Crystals of space group Pnma and their calculated formation energy, volume per atom and maximum atomic spin moment

Gathered in the table are 7 crystals of space group Pnma, together with their formation energy, volume per atom and maximum atomic spin moment as calculated with VASP using PBE. Unlike the other entries, the mean atomic mass is taken from the formula rather than from the calculations.

```
crystal	formation energy (eV/atom)	mean atomic mass (u)	volume per atom (Å³)	max. spin moment of an atom (μB)
LiMnPO4	-2.13	22.4	11.1	4.53
MnPd3SiGe	-0.49	79.2	14.7	3.49
MnNiP	-0.58	48.2	11.4	2.34
TaCrP	-0.68	88.0	13.5	1.33
CoAs	-0.29	66.9	13.5	0.26
ScNiGe	-0.81	58.8	15.7	0.00
La3CoNi2	-0.23	98.8	22.5	0.00
```

Of the crystals in the table, La3CoNi2 has the largest volume per atom, at 22.5 Å³, while LiMnPO4 has the smallest, at 11.1 Å³. The data suggest that the maximum atomic spin moment is generally smaller in crystals whose volume per atom is larger. One pair that goes against it is MnPd3SiGe and TaCrP. Although MnPd3SiGe has the larger volume per atom, 14.7 Å³ compared with 13.5 Å³, its maximum atomic spin moment of 3.49 μB is larger than the 1.33 μB of TaCrP. For the 3 crystals that contain phosphorus, the mean volume per atom comes to 12.0 Å³, and for the remaining crystals to 16.6 Å³.